### Films that contain nitrogen: density of states near the Fermi level and work function

Below are the density of states near the Fermi level and work function of 11 films that contain nitrogen. All values were calculated with PBEsol using the unnamed code.

\begin{tabular}{lrrrr}
\hline
crystal & crystal structure & film & DOS within 0.2 eV of the Fermi level (states/eV per atom) & work function (eV) \\
\hline
ZrHfCN(11-20) & R3m & 8.1 Å & 0.26 & 3.23 \\
Zr4CrN5(010) & Immm & 6.8 Å & 0.34 & 2.71 \\
TaMoN(110) & P4/nmm & 10.8 Å & 0.38 & 3.87 \\
ZrHfNbN3(11-20) & P3m1 & 9.5 Å & 0.43 & 3.21 \\
Ti4MoN5(100) & C2/m & 8.6 Å & 0.47 & 4.03 \\
TaNb2N3(11-20) & P-6m2 & 8.8 Å & 0.54 & 4.26 \\
WMoN2(100) & Pmm2 & 7.1 Å & 0.63 & 4.49 \\
RuWN(100) & P4/nmm & 7.0 Å & 0.66 & 4.66 \\
ZrHfN(100) & Cmmm & 3.7 Å & 0.78 & 3.79 \\
HfTiN(010) & Cmmm & 11.2 Å & 0.82 & 3.62 \\
Ti2N(101) & rutile & 10.2 Å & 0.95 & 3.08 \\
\hline
\end{tabular}

Across these crystals, the work function does not follow the density of states near the Fermi level in any obvious direction. Averaged over the 4 crystals that contain zirconium, the work function is 3.23 eV. The other crystals average 4.00 eV.